**Lutetium-doped crystals: computed change in volume per atom and distance to the site's neighbours**

I calculated the change in volume per atom and distance to the site's neighbours of 8 lutetium-doped crystals with PET-OMat-S in UPET 0.3.1. The results are in the table.

```
crystal    crystal structure                      defect  change in volume (%)  mean distance to neighbours (Å)
WO3                   P4/nmm  Lu-doped, cell of 32 atoms                  4.64                            2.099
LiNbO3                   R3c  Lu-doped, cell of 40 atoms                  2.90                            2.191
ScAl3O6                   R3  Lu-doped, cell of 40 atoms                  0.79                            2.196
ScZr3Co8                 R3m  Lu-doped, cell of 48 atoms                  0.40                            2.911
YFe2             cubic Laves  Lu-doped, cell of 24 atoms                 -0.74                            3.011
YC2                   I4/mmm  Lu-doped, cell of 24 atoms                 -1.10                            2.595
BaLa2MnS5             I4/mcm  Lu-doped, cell of 36 atoms                 -1.44                            2.921
Sr3V2O8                 R-3m  Lu-doped, cell of 26 atoms                 -2.68                            2.673
```

As a tendency, a larger distance to the site's neighbours goes with a smaller change in volume per atom. Compare Lu-doped YFe2 with Lu-doped Sr3V2O8: distance to the site's neighbours 3.011 Å against 2.673 Å, change in volume per atom -0.74 % against -2.68 %. The distance to the site's neighbours of Lu-doped YFe2 is larger, and still its change in volume per atom is larger. Of the crystals in the table, Lu-doped YFe2 has the largest distance to the site's neighbours, 3.011 Å, and Lu-doped WO3 the smallest distance to the site's neighbours, 2.099 Å.